# Table of net spin moment per atom and density of states near the Fermi level for crystals that contain vanadium

This table covers 10 crystals that contain vanadium. For each crystal it gives net spin moment per atom and density of states near the Fermi level. The values come from PBEsol calculations run in SIESTA. PBE+D3(BJ) was used for an earlier relaxation of the crystal structures.

```json
[
  {"crystal": "VClO", "structure": "Pmmn", "net moment per atom (μB)": 0.667, "DOS within 0.2 eV of the Fermi level (states/eV per atom)": 0.80},
  {"crystal": "V2Se3S", "structure": "P3m1", "net moment per atom (μB)": 0.272, "DOS within 0.2 eV of the Fermi level (states/eV per atom)": 0.42},
  {"crystal": "VSnTe4", "structure": "P3m1", "net moment per atom (μB)": 0.256, "DOS within 0.2 eV of the Fermi level (states/eV per atom)": 0.74},
  {"crystal": "ZrHfVTe6", "structure": "P3m1", "net moment per atom (μB)": 0.140, "DOS within 0.2 eV of the Fermi level (states/eV per atom)": 0.49},
  {"crystal": "VSnSe4", "structure": "P2/m", "net moment per atom (μB)": 0.138, "DOS within 0.2 eV of the Fermi level (states/eV per atom)": 0.56},
  {"crystal": "ZrHfVSe6", "structure": "P3m1", "net moment per atom (μB)": 0.123, "DOS within 0.2 eV of the Fermi level (states/eV per atom)": 0.33},
  {"crystal": "VSn2Se4S2", "structure": "C2/m", "net moment per atom (μB)": 0.123, "DOS within 0.2 eV of the Fermi level (states/eV per atom)": 0.58},
  {"crystal": "VMoS4", "structure": "P-6m2", "net moment per atom (μB)": 0.116, "DOS within 0.2 eV of the Fermi level (states/eV per atom)": 0.34},
  {"crystal": "VSn2Se2S4", "structure": "P3m1", "net moment per atom (μB)": 0.115, "DOS within 0.2 eV of the Fermi level (states/eV per atom)": 0.32},
  {"crystal": "VWS4", "structure": "P-6m2", "net moment per atom (μB)": 0.074, "DOS within 0.2 eV of the Fermi level (states/eV per atom)": 0.41}
]
```

The net spin moment per atom is largest for VClO (0.667 μB) and smallest for VWS4 (0.074 μB). Sorting by density of states near the Fermi level gives a rough picture of the net spin moment per atom. Crystals with a higher density of states near the Fermi level mostly also have a larger net spin moment per atom. VSn2Se4S2 and V2Se3S are an example of an exception. Although the density of states near the Fermi level of VSn2Se4S2 is higher, at 0.58 states/eV per atom against 0.42 states/eV per atom, its net spin moment per atom is smaller, at 0.123 μB against 0.272 μB. The comparison of VWS4 with ZrHfVSe6 gives another exception. VWS4 reaches the higher density of states near the Fermi level of the two, with 0.41 states/eV per atom for VWS4 and 0.33 states/eV per atom for ZrHfVSe6. For net spin moment per atom, the value of VWS4 is smaller, with 0.074 μB for VWS4 and 0.123 μB for ZrHfVSe6.